### Computed elastic constant C11 and band gap of crystals that contain oxygen

Listed here are 12 crystals that contain oxygen, each with its elastic constant C11 and band gap as calculated in the unnamed plane-wave code at the PBE level.

```
crystal	structure	C11 (GPa)	band gap (eV)
Al2O3	R-3c	448	5.8
SiO2	P3_221	81	5.7
Y2O3	Ia-3	209	4.1
LiNbO3	R3c	183	3.5
Y2ScAlO6	P-6m2	242	3.1
TaAlPb2O6	Fm-3m	261	2.7
LuScAlBiO6	R3	273	2.7
KSn2BiO6	Fm-3m	269	1.2
V2In4O7	P-3m1	52	0.8
K2TaSbO6	P4/mmm	366	0.4
HgSnCO	R3m	164	0.0
Sr2MgBiO6	Fm-3m	197	0.0
```

No clear trend links the elastic constant C11 to the band gap in the data shown here. The highest elastic constant C11 in the table belongs to Al2O3 (448 GPa), and the lowest to V2In4O7 (52 GPa). Averaged over the 4 crystals that contain aluminium, the elastic constant C11 is 306 GPa, compared with 190 GPa for the rest.